Antimony-doped crystals: change in volume per atom, distance to the site's neighbours and substitution energy

For 16 antimony-doped crystals we calculated change in volume per atom, distance to the site's neighbours and substitution energy with MACE-MPA-0, using MACE, and collected the results in the table.

```
crystal	crystal structure	defect	change in volume (%)	mean distance to neighbours (Å)	substitution energy (eV)
Ca3VAs2C	P-6m2	Sb-doped, cell of 28 atoms	6.462	2.7584	-1.5
MgAl2InSi2	Pmn2_1	Sb-doped, cell of 24 atoms	4.079	3.0333	0.0
GeSn	R-3m	Sb-doped, cell of 28 atoms	0.087	2.7881	0.1
Ba2TaBiO6	R-3	Sb-doped, cell of 40 atoms	0.331	2.3693	0.1
CuAuSnBi	P3m1	Sb-doped, cell of 36 atoms	0.094	2.8772	0.1
MoSiC2	P-4m2	Sb-doped, cell of 32 atoms	1.478	2.1753	0.9
V3Ge	Pm-3n	Sb-doped, cell of 32 atoms	1.896	2.7553	0.9
Al3CuAs2Se2	P-4m2	Sb-doped, cell of 32 atoms	1.510	2.6130	1.0
RbAu3Se2	P-3m1	Sb-doped, cell of 36 atoms	3.143	2.6390	1.0
Cd5Te4Se	Cm	Sb-doped, cell of 30 atoms	0.104	2.7971	1.1
NiSi	Pnma	Sb-doped, cell of 32 atoms	2.717	2.5687	1.3
NiSi2	fluorite	Sb-doped, cell of 24 atoms	3.601	2.4739	1.4
La2PbS4	I-42d	Sb-doped, cell of 28 atoms	0.915	3.0928	1.5
ZnCd5Se3S3	P3m1	Sb-doped, cell of 36 atoms	1.859	2.7744	1.7
TaSiC2	P3m1	Sb-doped, cell of 32 atoms	1.686	2.1986	2.8
ZrSeF2	P4/mmm	Sb-doped, cell of 32 atoms	1.512	2.2630	5.3
```

For these crystals, the distance to the site's neighbours and the change in volume per atom show no evident connection. Of all entries, Sb-doped Ca3VAs2C has the largest change in volume per atom (6.462 %) and Sb-doped GeSn the smallest change in volume per atom (0.087 %). The distance to the site's neighbours hardly differs between Sb-doped Ca3VAs2C and Sb-doped GeSn, at 2.7584 Å and 2.7881 Å, while the change in volume per atom is 6.462 % for Sb-doped Ca3VAs2C and 0.087 % for Sb-doped GeSn. A mean change in volume per atom of 3.209 % holds for the 3 crystals that contain carbon, compared with 1.681 % for the others. The defects are neutral, and their energies refer to atoms exchanged with the pure elements.